Calculated ionisation energy, electron affinity and minimum direct gap for films that contain tin

The table gives ionisation energy, electron affinity and minimum direct gap of 7 films that contain tin. These are calculated values, obtained with optB86b-vdW in VASP 6.6.1. All geometries come from a prior relaxation with PBEsol.

```
crystal         crystal structure             film  ionisation energy (eV)  electron affinity (eV)  minimum direct gap (eV)
Si2Ge3Sn(100)               I-4m2  4.0 Å, H-capped                   4.778                     3.4                      1.4
Mg2SnS3(010)                 Immm            8.2 Å                   4.534                     3.5                      1.2
SiGeSn2(11-20)                R3m  6.4 Å, H-capped                   4.806                     3.6                      1.4
SiGeSn(11-20)                P3m1  8.3 Å, H-capped                   4.670                     3.7                      1.2
Sn2SeS(11-20)                R-3m            8.3 Å                   4.681                     3.9                      0.8
GeSnTe2(010)                   Cm            8.6 Å                   4.596                     4.2                      0.6
SnGeSiC(11-20)                R3m            3.7 Å                   5.024                     4.2                      1.0
```

The 4 crystals that contain silicon have a mean minimum direct gap of 1.2 eV. The others average 0.9 eV. The trend is negative. Crystals whose minimum direct gap is larger usually show a smaller electron affinity. Compare SiGeSn2(11-20) and Mg2SnS3(010). Minimum direct gap: 1.4 eV and 1.2 eV. Electron affinity: 3.6 eV and 3.5 eV. So SiGeSn2(11-20) has the larger minimum direct gap but the larger electron affinity.